The table lists the shear modulus and bulk modulus of 12 crystals that contain barium, calculated with PET-MAD-S 1.6 in UPET 0.3.1. Whether every crystal listed here can actually be made is not settled by such calculations, and some are known only on paper.

```
crystal             shear modulus (GPa)  bulk modulus (GPa)
BaLaAu10 (Pmmm)                     8.1               92.75
K5Ba2Sb3 (I4/mmm)                   8.6               14.79
Ba7CaPb16 (Pm)                     11.9               22.41
BaSrBi (Imm2)                      17.6               24.42
BaSr2Pt3Sb3 (R32)                  20.8               64.19
BaSrZn2N2F2 (P4mm)                 26.1               80.56
BaSrSi4 (C222_1)                   30.7               56.09
BaSrCd4P4 (C2/m)                   33.0               54.64
Ba2ZrO4 (I4/mmm)                   62.1              110.98
Ba2InSbO6 (P4/mmm)                 80.9              132.50
Ba2VGaO6 (Fm-3m)                  104.6              169.81
BaSrHf2O6 (P4/mmm)                104.8              164.06
```

Of the crystals listed, Ba2VGaO6 has the highest bulk modulus, 169.81 GPa, and K5Ba2Sb3 has the lowest, 14.79 GPa. In most of the table, where the bulk modulus is higher, the shear modulus is higher as well.

BaLaAu10 and BaSrCd4P4 run against this tendency. Although the bulk modulus of BaLaAu10 is higher, 92.75 GPa as against 54.64 GPa, its shear modulus (8.1 GPa) is lower than that of BaSrCd4P4 (33.0 GPa). The mean bulk modulus is 144.34 GPa for the 4 crystals that contain oxygen and 51.23 GPa for all others.